Using UPET 0.3.1 with PET-OMAD-S, the Grüneisen parameter, bulk modulus and Young's modulus were calculated for 13 crystals that contain iodine, and the results are gathered in the table.

| crystal | structure | Grüneisen parameter at 300 K | bulk modulus (GPa) | Young's modulus (GPa) |
|---|---|---|---|---|
| Cu2IBr | P-4m2 | 1.22 | 51.22 | 39 |
| Cu4I3Br | P-43m | 1.40 | 49.24 | 42 |
| Cu3AgI4 | P-43m | 1.01 | 43.53 | 31 |
| Ca6AsP2I3 | C2/m | 1.61 | 32.25 | 51 |
| Ca6As2PI3 | C2/m | 1.60 | 30.96 | 49 |
| Na4ICl3 | Pm-3m | 1.87 | 21.71 | 32 |
| Na4IBr3 | Pm-3m | 1.67 | 19.66 | 28 |
| TlI | rock salt | 1.94 | 16.53 | 16 |
| K4ICl3 | Pm-3m | 1.94 | 16.28 | 22 |
| LiI | wurtzite | 1.43 | 14.44 | 10 |
| Rb4ICl3 | Pm-3m | 1.81 | 14.03 | 19 |
| Rb4IBr3 | Pm-3m | 1.96 | 13.25 | 17 |
| Rb4I3Br | Pm-3m | 1.94 | 10.44 | 13 |

In this set the bulk modulus and the Grüneisen parameter pull in opposite directions: where the bulk modulus is higher, the Grüneisen parameter is mostly smaller. Na4ICl3 does not fit this tendency: its bulk modulus is higher than that of LiI (21.71 GPa against 14.44 GPa), yet its Grüneisen parameter is larger (1.87 against 1.43).

Likewise, the bulk modulus of TlI (16.53 GPa) is higher than that of Rb4ICl3 (14.03 GPa), even though the Grüneisen parameter of TlI is larger: 1.94 against 1.81. When a single element is replaced by the next heavier member of its group, the Grüneisen parameter does not change in one direction (Na4ICl3 1.87, K4ICl3 1.94, Rb4ICl3 1.81).